## Data memo: band gap and density of crystals of space group R3m

Calculations with r2SCAN+rVV10 in VASP 6.6.1 gave the band gap and density shown below for 10 crystals of space group R3m. The mean atomic mass is not a calculated result. It follows from the chemical formula.

| crystal | mean atomic mass (u) | band gap (eV) | density (g/cm³) |
|---|---|---|---|
| GaSbTeSe2 | 95.4 | 0.29 | 5.96 |
| AlGaPN | 35.4 | 0.00 | 3.82 |
| WS2 | 82.7 | 1.18 | 7.60 |
| BiSbTe3 | 142.7 | 0.46 | 6.97 |
| Bi2Te2S | 141.0 | 1.03 | 7.39 |
| ZnSnN2 | 53.0 | 0.00 | 6.50 |
| AlGaSbN | 58.1 | 0.00 | 5.21 |
| WSeS | 98.3 | 1.10 | 8.47 |
| GaSbAs2 | 85.3 | 0.00 | 4.92 |
| AlGaAsN | 46.4 | 0.00 | 4.61 |

The density and the band gap tend to rise together. Where the density is higher, the band gap is mostly larger. Compare ZnSnN2 and GaSbTeSe2. The density is 6.50 g/cm³ for ZnSnN2 and 5.96 g/cm³ for GaSbTeSe2, and the band gap is 0.00 eV for ZnSnN2 and 0.29 eV for GaSbTeSe2. The crystal with the higher density thus has the smaller band gap, against the tendency. For the 3 crystals that contain sulfur, the mean band gap is 1.10 eV, compared with 0.11 eV for the others.